## Table of density of states near the Fermi level, work function, net spin moment per atom and mean nearest-neighbour distance for films that contain iron

For 12 films that contain iron, the density of states near the Fermi level, work function, net spin moment per atom and mean nearest-neighbour distance were calculated with PBE, using the unnamed plane-wave code, and the results are collected in the table.

\begin{tabular}{lrrrrrr}
\hline
crystal & crystal structure & film & DOS within 0.2 eV of the Fermi level (states/eV per atom) & work function (eV) & net moment per atom (μB) & mean nearest-neighbour distance (Å) \\
\hline
FeNi3(100) & Pmmn & 8.1 Å & 1.07 & 5.0 & 1.208 & 2.463 \\
Fe5Ni4Pt(110) & Pmmm & 6.3 Å & 0.87 & 4.9 & 1.711 & 2.493 \\
Fe3Co2Ni(11-20) & P-3m1 & 6.0 Å & 0.78 & 4.8 & 2.139 & 2.415 \\
Al2Fe3Ni5(101) & – & 10 Å, Al at the surface & 0.67 & 4.7 & 0.997 & 2.493 \\
Fe2CoPd(110) & P4/mmm & 5.8 Å & 0.72 & 4.7 & 1.994 & 2.464 \\
NbFe6Ge6(10-11) & P6/mmm & 11.5 Å & 0.91 & 4.5 & 0.959 & 2.484 \\
FeCu4(10-11) & R-3m & 4.4 Å & 0.54 & 4.4 & 0.566 & 2.449 \\
Fe2NiPt(010) & C2/m & 6.7 Å & 1.01 & 4.4 & 1.757 & 2.482 \\
Fe3Co2(0001) & – & 8 Å, Co at the surface & 0.87 & 4.3 & 2.310 & 2.366 \\
FeCoNi(11-20) & P3m1 & 5.0 Å & 1.24 & 4.3 & 1.768 & 2.399 \\
Fe2Co5(100) & C2/m & 7.9 Å & 1.19 & 4.3 & 2.023 & 2.417 \\
MnFeCo5(100) & – & 8 Å, Mn at the surface & 1.11 & 4.0 & 2.161 & 2.402 \\
\hline
\end{tabular}

Close agreement in mean nearest-neighbour distance between NbFe6Ge6(10-11) and Fe2NiPt(010), at 2.484 Å and 2.482 Å, is not matched in net spin moment per atom, which comes to 0.959 μB and 1.757 μB respectively. In most pairs of crystals, the one with the larger mean nearest-neighbour distance has the smaller net spin moment per atom. The mean nearest-neighbour distance of Fe5Ni4Pt(110) is larger than that of FeCu4(10-11), 2.493 Å compared with 2.449 Å, and still its net spin moment per atom is larger: 1.711 μB for Fe5Ni4Pt(110), 0.566 μB for FeCu4(10-11).